**Tabulated formation energy, mean nearest-neighbour distance and lattice parameter b for crystals of space group Pmma that contain germanium**

The following table gives the calculated formation energy, mean nearest-neighbour distance and lattice parameter b of 6 crystals of space group Pmma that contain germanium. The calculations were carried out with PBE in CP2K 2026.2.

| crystal | formation energy (eV/atom) | mean nearest-neighbour distance (Å) | b (Å) |
|---|---|---|---|
| WGeO5 | -1.677 | 1.847 | 3.65 |
| ZrTiGe2 | -0.511 | 2.723 | 3.87 |
| HfTiGe2 | -0.441 | 2.702 | 3.84 |
| NbVW2Si4Ge4 | -0.182 | 2.633 | 4.66 |
| SiGe | 0.019 | 2.408 | 3.97 |
| WGe | 0.505 | 2.701 | 3.15 |

Of all entries, the lattice parameter b of NbVW2Si4Ge4 is the largest, with 4.66 Å. The lattice parameter b of WGe is the smallest, with 3.15 Å. When the entries are compared, no systematic connection is found between the mean nearest-neighbour distance and the lattice parameter b.